Calculated band gap and effective hole mass for crystals that contain tellurium

For 8 crystals that contain tellurium, mBJ calculations in VASP yield the band gap and effective hole mass shown in the table. Before these runs, HSE06 relaxes each crystal structure. We take the mean atomic mass from the formula. It is not a calculation result.

| crystal | structure | band gap (eV) | mean atomic mass (u) | hole mass (mₑ) |
|---|---|---|---|---|
| Pb2TeSe | P4/mmm | 0.6 | 155 | 0.1 |
| GeTe | R3m | 0.6 | 100 | 0.2 |
| Ge3PbTe4 | R3m | 0.8 | 117 | 0.3 |
| BeTe | zinc blende | 2.7 | 68 | 0.3 |
| CdCu2SiTe4 | Ama2 | 0.8 | 97 | 0.3 |
| GePb3Te4 | R3m | 1.1 | 151 | 0.4 |
| AlAgTe2 | I-42d | 2.0 | 98 | 0.5 |
| Al5Sb3Te3 | Pmm2 | 1.2 | 80 | 0.8 |

At 0.8 mₑ, the effective hole mass of Al5Sb3Te3 is the largest in the set. Pb2TeSe has the smallest, 0.1 mₑ. Crystals with a larger band gap mostly have a larger effective hole mass as well. The trend fails for BeTe against GePb3Te4: BeTe leads in band gap (2.7 eV against 1.1 eV), but its effective hole mass is smaller (0.3 mₑ against 0.4 mₑ).